Given below are minimum direct gap, electron affinity and ionisation energy of 15 films that contain tellurium, as calculated with HSE06 using VASP 6.6.1. Prior to these calculations, all structures had been relaxed with PBE.

| crystal | crystal structure | film | minimum direct gap (eV) | electron affinity (eV) | ionisation energy (eV) |
|---|---|---|---|---|---|
| InCuTe2(11-20) | P3m1 | 6.6 Å | 1.115 | 4.208 | 5.323 |
| Sn4PbTe5(110) | I4/mmm | 6.4 Å | 1.102 | 3.192 | 4.293 |
| MgCdTe2(11-20) | R3m | 7.0 Å | 2.624 | 3.381 | 6.005 |
| Mg2TeS(010) | Cm | 4.3 Å | 3.846 | 2.785 | 6.628 |
| AlCuTe2(110) | I-42d | 10.8 Å | 2.068 | 3.978 | 5.670 |
| Sc2GeTe3Se(100) | Imm2 | 14.5 Å | 1.271 | 3.865 | 5.042 |
| La2TeO2(101) | I4/mmm | 11.8 Å | 2.064 | 1.072 | 3.132 |
| In2TeC(11-20) | R3m | 8.0 Å | 1.199 | 4.109 | 5.252 |
| Ge2SnTe3(010) | Cm | 6.5 Å | 1.083 | 4.164 | 5.094 |
| CdPbTeSe(11-20) | R3m | 4.4 Å | 2.883 | 2.976 | 5.704 |
| SnPbTe2(11-20) | R-3m | 9.2 Å | 1.214 | 3.756 | 4.940 |
| LiInTe2(110) | I-42d | 4.6 Å | 2.531 | 3.636 | 6.085 |
| SrCaTeS(11-20) | R3m | 11.0 Å | 2.437 | 2.273 | 4.709 |
| MgCd2Te3(11-20) | P3m1 | 7.0 Å | 2.507 | 3.426 | 5.933 |
| SnPb2Te2Se(10-10) | P-3m1 | 11.8 Å | 0.879 | 3.935 | 4.736 |

Of all entries, Mg2TeS(010) has the largest minimum direct gap (3.846 eV) and SnPb2Te2Se(10-10) the smallest (0.879 eV). Where the minimum direct gap is larger, the ionisation energy is usually higher as well. Compare La2TeO2(101) (minimum direct gap 2.064 eV, ionisation energy 3.132 eV) with Ge2SnTe3(010) (minimum direct gap 1.083 eV, ionisation energy 5.094 eV). La2TeO2(101) has the larger minimum direct gap, yet the lower ionisation energy.